Below, 14 point defects in crystals that contain zirconium are listed together with their change in volume per atom and distance to the site's neighbours. All values were obtained from calculations with PBE+D3(BJ) in VASP.

\begin{tabular}{lrrrr}
\hline
crystal & crystal structure & defect & change in volume (\%) & mean distance to neighbours (Å) \\
\hline
ZrTiS4 & P-3m1 & As-doped, cell of 24 atoms & -1.4 & 2.70 \\
Zr2HfSe6 & C2/m & Ta-doped, cell of 36 atoms & -1.6 & 2.60 \\
ZrHf2TeSe5 & P3m1 & I-doped, cell of 36 atoms & 0.1 & 2.92 \\
ZrTiTe4 & P2/m & V-doped, cell of 24 atoms & -0.6 & 2.76 \\
ZrHf3Se8 & P2/m & Sb-doped, cell of 24 atoms & -0.1 & 2.91 \\
ZrTe2 & CdI2 type & 12.5\% Br, −0.75\% biaxial strain in the (0001) plane & 0.5 & 2.80 \\
ZrHfSnSe6 & P3m1 & In-doped, cell of 36 atoms & -0.2 & 2.75 \\
ZrSn4Se2S8 & P3m1 & 25\% Bi & 1.3 & 2.77 \\
ZrCl3 & P6\_3/mcm & 16.7\% Ti & -1.0 & 2.46 \\
Zr2AlAsTe2 & P-4m2 & 12.5\% Ge & 0.0 & 2.78 \\
ZrSnSe2S2 & P2/m & 12.5\% Cl, +3\% biaxial strain in the (100) plane & 2.0 & 2.82 \\
ZrHfTe2S2 & Pm & 25\% As & -1.2 & 2.63 \\
ZrSnSe3S & Cm & Nb-doped, cell of 36 atoms & -1.4 & 2.57 \\
ZrHf3SeS7 & Cm & Y-doped, cell of 24 atoms & 0.8 & 2.67 \\
\hline
\end{tabular}

In most cases, the change in volume per atom is larger where the distance to the site's neighbours is larger. The tendency is not followed by Sb-doped ZrHf3Se8 and ZrSn4Se2S8 with 25% Bi. Although the distance to the site's neighbours of Sb-doped ZrHf3Se8 is larger (2.91 Å against 2.77 Å), its change in volume per atom is smaller than that of ZrSn4Se2S8 with 25% Bi (-0.1 % against 1.3 %). Nearly equal distance to the site's neighbours (2.76 Å for V-doped ZrTiTe4, 2.77 Å for ZrSn4Se2S8 with 25% Bi) does not imply similar change in volume per atom here, as the values of -0.6 % and 1.3 % show.